Elastic constant C12, maximum zone-centre phonon frequency without LO shift and elastic constant C44 of crystals of three elements

For 16 crystals of three elements, we calculated the elastic constant C12, maximum zone-centre phonon frequency without LO shift and elastic constant C44 with PET-OMat-S, using UPET 0.3.1, and collect the results here.

```
crystal,structure,C12 (GPa),"max. phonon at Γ, no LO shift (cm⁻¹)",C44 (GPa)
GaIn2Sb3,I-4m2,15.5,189.93,26.5
TiAl5Cu,P4/mmm,30.3,335.65,47.3
In5Sb3N2,R3m,30.7,486.35,13.8
AlGa4As5,I-4,34.2,333.71,49.2
Al5BiP4,I-4,41.0,413.23,53.0
MgHfAs2,I-42d,44.8,240.59,17.4
YIn4N5,I4/mmm,57.1,534.69,113.6
La2FeO4,I4/mmm,68.9,672.72,40.6
Hf6Ga2Mo,P-62m,83.7,195.93,66.4
LaZn2Re,P4/mmm,109.0,248.92,40.6
Zn5NiO6,P3m1,116.1,533.56,33.3
Al3CoCu2,P4/mmm,129.7,367.03,97.4
Co2Ni3Cu2,R3m,129.9,285.17,65.1
MoSi2C3,P6_3mc,144.7,789.29,68.4
FeNi2Pt,P-3m1,151.8,292.25,57.7
GaNi6Si2,P-62m,152.9,385.79,91.7
```

The highest maximum zone-centre phonon frequency without LO shift in the table belongs to MoSi2C3 (789.29 cm⁻¹), the lowest to GaIn2Sb3 (189.93 cm⁻¹). For these crystals, knowing the maximum zone-centre phonon frequency without LO shift says little about the elastic constant C44. YIn4N5 and Zn5NiO6 have nearly the same maximum zone-centre phonon frequency without LO shift (534.69 cm⁻¹ and 533.56 cm⁻¹) but clearly different elastic constants C44 (113.6 GPa and 33.3 GPa).